**Computed degree of spin polarisation near the Fermi level, Fermi velocity and formation energy for crystals that contain cobalt**

The table lists the degree of spin polarisation near the Fermi level, Fermi velocity and formation energy of 13 crystals that contain cobalt, which we calculate with PBEsol in the unnamed plane-wave code. We take the mean atomic mass from the formula, so it does not depend on the calculations.

```json
[
  {"crystal": "Al2CoPt", "structure": "P4/mmm", "degree of spin polarisation (%)": 16.27, "mean Fermi velocity (×10⁵ m/s)": 5.9, "formation energy (eV/atom)": -0.77, "mean atomic mass (u)": 77},
  {"crystal": "CoNiS2", "structure": "R-3m", "degree of spin polarisation (%)": 38.65, "mean Fermi velocity (×10⁵ m/s)": 2.2, "formation energy (eV/atom)": -0.27, "mean atomic mass (u)": 45},
  {"crystal": "AlCoNi2", "structure": "R-3m", "degree of spin polarisation (%)": 42.98, "mean Fermi velocity (×10⁵ m/s)": 3.0, "formation energy (eV/atom)": -0.12, "mean atomic mass (u)": 51},
  {"crystal": "CoNiGe2", "structure": "P4/mmm", "degree of spin polarisation (%)": 34.82, "mean Fermi velocity (×10⁵ m/s)": 3.8, "formation energy (eV/atom)": -0.10, "mean atomic mass (u)": 66},
  {"crystal": "MnCoNiPt", "structure": "Pmm2", "degree of spin polarisation (%)": 13.64, "mean Fermi velocity (×10⁵ m/s)": 2.3, "formation energy (eV/atom)": -0.06, "mean atomic mass (u)": 92},
  {"crystal": "ZnFeCo2", "structure": "Heusler", "degree of spin polarisation (%)": 45.20, "mean Fermi velocity (×10⁵ m/s)": 2.5, "formation energy (eV/atom)": -0.04, "mean atomic mass (u)": 60},
  {"crystal": "CoPtRhRu", "structure": "P4mm", "degree of spin polarisation (%)": 23.84, "mean Fermi velocity (×10⁵ m/s)": 3.6, "formation energy (eV/atom)": 0.02, "mean atomic mass (u)": 114},
  {"crystal": "FeCo", "structure": "P2_1/m", "degree of spin polarisation (%)": 64.74, "mean Fermi velocity (×10⁵ m/s)": 3.1, "formation energy (eV/atom)": 0.02, "mean atomic mass (u)": 57},
  {"crystal": "CoRhIr2", "structure": "C2/m", "degree of spin polarisation (%)": 8.14, "mean Fermi velocity (×10⁵ m/s)": 4.0, "formation energy (eV/atom)": 0.02, "mean atomic mass (u)": 137},
  {"crystal": "CoNiPtRu", "structure": "P4mm", "degree of spin polarisation (%)": 26.33, "mean Fermi velocity (×10⁵ m/s)": 2.9, "formation energy (eV/atom)": 0.03, "mean atomic mass (u)": 103},
  {"crystal": "CoCuPtRu", "structure": "P4mm", "degree of spin polarisation (%)": 19.30, "mean Fermi velocity (×10⁵ m/s)": 3.2, "formation energy (eV/atom)": 0.07, "mean atomic mass (u)": 105},
  {"crystal": "Co2NiCu", "structure": "Cm", "degree of spin polarisation (%)": 69.07, "mean Fermi velocity (×10⁵ m/s)": 2.6, "formation energy (eV/atom)": 0.08, "mean atomic mass (u)": 60},
  {"crystal": "Co2CuW", "structure": "P3m1", "degree of spin polarisation (%)": 42.74, "mean Fermi velocity (×10⁵ m/s)": 2.7, "formation energy (eV/atom)": 0.28, "mean atomic mass (u)": 91}
]
```

Of all crystals listed, Co2NiCu shows the highest degree of spin polarisation near the Fermi level, at 69.07 %, while CoRhIr2 shows the lowest, at 8.14 %. In most cases, the crystal with the higher degree of spin polarisation near the Fermi level has the lower mean atomic mass.

Compared with CoNiS2, Co2NiCu has a higher degree of spin polarisation near the Fermi level (69.07 % against 38.65 %) but a higher mean atomic mass (60 u against 45 u), contrary to the trend. The 5 crystals that contain platinum have a mean degree of spin polarisation near the Fermi level of 19.88 %, and the others one of 43.29 %. Close agreement in degree of spin polarisation near the Fermi level, 42.98 % for AlCoNi2 and 42.74 % for Co2CuW, comes with a clear difference in mean atomic mass, 51 u and 91 u.

These calculations do not establish that every crystal listed can be synthesised. Some are known only as theoretical structures.